Mean nearest-neighbour distance and surface energy of films with (001) faces: calculated values

The mean nearest-neighbour distance and surface energy of 16 films with (001) faces were obtained from SevenNet-l3i5+D3(BJ) calculations performed with SevenNet and are collected in the table.

| crystal | crystal structure | film | mean nearest-neighbour distance (Å) | surface energy (J/m²) |
|---|---|---|---|---|
| SiO2(001) | rutile | 9.4 Å | 1.7256 | 3.0 |
| HfPdSi(001) | Pnma | 3.8 Å | 2.5203 | 2.5 |
| ZrO2(001) | rutile | 4.8 Å | 2.0234 | 2.3 |
| BeO(001) | P4_2/mnm | 9.4 Å | 1.5821 | 2.1 |
| MgHfTiO5(001) | C2/m | 10.1 Å | 1.9231 | 1.8 |
| HfO2(001) | Pbca | 5.0 Å | 2.0116 | 1.8 |
| BaLa2HfO6(001) | P2_1/c | 4.4 Å | 2.1702 | 1.3 |
| MgO(001) | rock salt | 8.3 Å | 2.1005 | 1.3 |
| TiO2(001) | P4_2/mnm | 5.9 Å | 1.8017 | 1.3 |
| HfGeO4(001) | I4_1/a | 5.3 Å | 1.8427 | 1.2 |
| ReTeS(001) | F-43m | 5.0 Å | 2.4487 | 0.8 |
| Ba2HfO4(001) | I4/mmm | 20.4 Å | 2.2724 | 0.7 |
| CdAs(001) | Pbca | 4.1 Å | 2.5668 | 0.6 |
| Ag2CO3(001) | P2_1/m | 4.9 Å | 1.5639 | 0.5 |
| Li2CO3(001) | C2/c | 5.8 Å | 1.4904 | 0.4 |
| KF(001) | rock salt | 10.8 Å | 2.6546 | 0.3 |

The extremes of the surface energy are given by SiO2(001) with 3.0 J/m² at the upper end and by KF(001) with 0.3 J/m² at the lower end. The surface energy and the mean nearest-neighbour distance appear to be unrelated within this set.